Using MACE with MACE-MPA-0, the transverse speed of sound and elastic constant C13 were computed for 6 crystals of three elements. The table below summarises the results. The mean atomic mass was determined from the chemical formula and not from the calculations.

| crystal | transverse speed of sound (km/s) | C13 (GPa) | mean atomic mass (u) |
|---|---|---|---|
| ZnCd2Se3 (P3m1) | 1.71 | 28.42 | 87.9 |
| AlPd2Si2 (P-3m1) | 1.65 | 108.81 | 59.2 |
| HfTiN2 (P-6m2) | 4.01 | 118.50 | 63.6 |
| Sc2PCl3 (P4/mmm) | 3.48 | 5.20 | 37.9 |
| Hf2CO (R-3m) | 2.90 | 119.86 | 96.2 |
| LiInO (P4/mmm) | 2.36 | 28.60 | 45.9 |

The table showed a tendency for the elastic constant C13 to be higher in crystals where the mean atomic mass was higher. This tendency did not hold for ZnCd2Se3 and AlPd2Si2. Although ZnCd2Se3 had the higher mean atomic mass (87.9 u against 59.2 u), its elastic constant C13 of 28.42 GPa was lower than the 108.81 GPa of AlPd2Si2.